Band gaps of crystals that contain gallium

Listed below are 8 crystals that contain gallium together with their band gaps. These values were obtained from calculations with PBE performed in Quantum ESPRESSO. Values of the mean atomic mass were taken from the chemical formula and did not come from the calculations.

```
crystal,mean atomic mass (u),band gap (eV)
Al4GaBN6 (P3m1),23,3.5
AlGa2N3 (P6_3mc),35,2.4
Ga5In2P7 (R3m),57,0.8
Al4GaSb2As3 (R3m),65,0.3
Ga7As5P2 (R3m),66,0.5
Ba2GaAuO4 (P4/mmm),76,0.0
GaInAs2 (P3m1),84,0.0
GaPb4 (I4/mmm),180,0.0
```

- Averaged over the 3 crystals that contain aluminium, the band gap was 2.1 eV, compared with 0.3 eV for the remaining crystals.
- On the whole, the mean atomic mass decreased as the band gap increased, so that crystals with a larger band gap mostly had a lower mean atomic mass.
- A comparison of Ga7As5P2 and Al4GaSb2As3 gave a contrary result: Ga7As5P2 had a larger band gap (0.5 eV, against 0.3 eV for Al4GaSb2As3), but its mean atomic mass was higher (66 u, against 65 u).

Calculations with PBE generally underestimate band gaps relative to measurement.